## Computed surface energy, mean nearest-neighbour distance and minimum direct gap of selected films that contain indium

The following table summarises the surface energy, mean nearest-neighbour distance and minimum direct gap of 10 films that contain indium, each calculated with LDA as implemented in SIESTA 5.4.2.

```
crystal	crystal structure	film	surface energy (J/m²)	mean nearest-neighbour distance (Å)	minimum direct gap (eV)
ScInN2(11-20)	P3m1	7.1 Å	1.7	2.043	1.55
In2O3(0001)	R-3c	12.1 Å	1.5	2.084	1.33
GaInSb2(11-20)	P3m1	4.4 Å	0.5	2.639	1.28
InSb(11-20)	wurtzite	9.2 Å	0.5	2.790	1.15
InP(10-10)	wurtzite	10.9 Å	0.7	2.501	1.09
In2CO(11-20)	P-6m2	3.9 Å	1.0	2.142	1.01
InCuSe2(110)	I-42d	8.2 Å	0.5	2.413	0.73
InAs(110)	zinc blende	10.9 Å	0.7	2.616	0.66
GaInTeS(100)	Pmn2_1	8.2 Å	0.3	2.583	0.64
InN(110)	zinc blende	8.8 Å	1.7	2.111	0.58
```

Of all entries, InSb(11-20) shows the largest mean nearest-neighbour distance, at 2.790 Å, while ScInN2(11-20) shows the smallest mean nearest-neighbour distance, at 2.043 Å. In most cases, a higher surface energy goes together with a smaller mean nearest-neighbour distance. A comparison of InAs(110) with InCuSe2(110) runs against this tendency: InAs(110) has a higher surface energy (0.7 J/m² against 0.5 J/m²), and yet its mean nearest-neighbour distance, 2.616 Å, is larger than the 2.413 Å of InCuSe2(110).